# Computed volume per atom and density of states near the Fermi level for crystals of space group P6_3mc that contain carbon

For 10 crystals of space group P6_3mc that contain carbon, the volume per atom and density of states near the Fermi level were calculated with LDA using GPAW and are given below.

| crystal | volume per atom (Å³) | DOS within 0.2 eV of the Fermi level (states/eV per atom) |
|---|---|---|
| TiC | 11.2 | 0.126 |
| MoSiC2 | 11.2 | 0.355 |
| TaPC2 | 11.3 | 0.701 |
| WC | 11.6 | 0.441 |
| NbSiC2 | 11.9 | 0.418 |
| TaSiC2 | 11.9 | 0.341 |
| TiRuWC | 12.2 | 0.624 |
| TiVWC | 12.5 | 1.064 |
| TiAlWC | 12.9 | 0.411 |
| Ge3C | 16.6 | 0.177 |

A plot of the density of states near the Fermi level against the volume per atom would show no clear trend for this set.